**Table of density of states near the Fermi level, work function and mean nearest-neighbour distance for films that contain titanium**

Recorded below are the density of states near the Fermi level, work function and mean nearest-neighbour distance of 10 films that contain titanium. Every value was calculated with r2SCAN using VASP 6.6.1.

| crystal | crystal structure | film | DOS within 0.2 eV of the Fermi level (states/eV per atom) | work function (eV) | mean nearest-neighbour distance (Å) |
|---|---|---|---|---|---|
| TiNbN2(001) | I4_1/amd | 4.3 Å | 0.60 | 2.7 | 2.1340 |
| HfTi2CN2(010) | Immm | 8.8 Å | 0.31 | 2.9 | 2.1111 |
| ZrTiSi4(010) | P-1 | 10.0 Å | 0.48 | 3.9 | 2.4734 |
| TiMoC2(11-20) | R-3m | 7.6 Å | 0.54 | 3.9 | 2.0856 |
| Ti2Cu(001) | I4/mmm | 10.6 Å | 1.69 | 4.0 | 2.6696 |
| Ti3Al2Ga(100) | C2/m | 16.9 Å | 0.92 | 4.0 | 2.7729 |
| TiNbCu2(110) | P4mm | 8.8 Å | 0.83 | 4.4 | 2.5625 |
| TiTaSi2(11-20) | R-3m | 5.4 Å | 0.81 | 4.5 | 2.4932 |
| TiAl3(111) | Cu3Au type | 6.8 Å | 0.51 | 4.6 | 2.7390 |
| TiAu4(110) | I4/m | 9.1 Å | 0.70 | 4.9 | 2.7748 |

The mean nearest-neighbour distance and the work function broadly go together: crystals whose mean nearest-neighbour distance is larger mostly have a larger work function. An exception is Ti3Al2Ga(100): its mean nearest-neighbour distance is larger than that of TiTaSi2(11-20) (2.7729 Å against 2.4932 Å), yet its work function is smaller (4.0 eV against 4.5 eV). A further exception is TiNbN2(001): its mean nearest-neighbour distance of 2.1340 Å is larger than the 2.0856 Å of TiMoC2(11-20), yet its work function of 2.7 eV is smaller than the 3.9 eV of TiMoC2(11-20). Similar values of mean nearest-neighbour distance need not imply similar values of work function: HfTi2CN2(010) and TiMoC2(11-20) have 2.1111 Å and 2.0856 Å, but 2.9 eV and 3.9 eV.